# Table of change in volume per atom and distance to the site's neighbours for point defects in crystals that contain germanium

Here I collect 8 point defects in crystals that contain germanium and give their change in volume per atom and distance to the site's neighbours, each calculated with PBE using CP2K.

```
crystal,crystal structure,defect,change in volume (%),mean distance to neighbours (Å)
NiPt3SiGe3,Pm,8.33% Pd,0.02,2.745
Ge,P6_3/mmc,"3.12% Al, +2.4% biaxial strain in the (0001) plane",0.37,2.503
WSiGe,P4/mmm,12.5% Zn,0.60,2.693
Ti3GeC2,P6_3/mmc,25% B,2.17,2.203
Si5Ge4Sn,Imm2,20% Ga,2.24,2.479
Si3Ge4Sn,P-43m,"Sb-doped, cell of 32 atoms",2.69,2.711
HfGeSn2O8,Imm2,25% Bi,3.22,2.218
HfGe2,Cmcm,12.5% Bi,7.66,2.898
```

Of all the crystals here, HfGe2 with 12.5% Bi has the largest change in volume per atom (7.66 %), while NiPt3SiGe3 with 8.33% Pd has the smallest (0.02 %). In this table I see no clear relation between the distance to the site's neighbours and the change in volume per atom.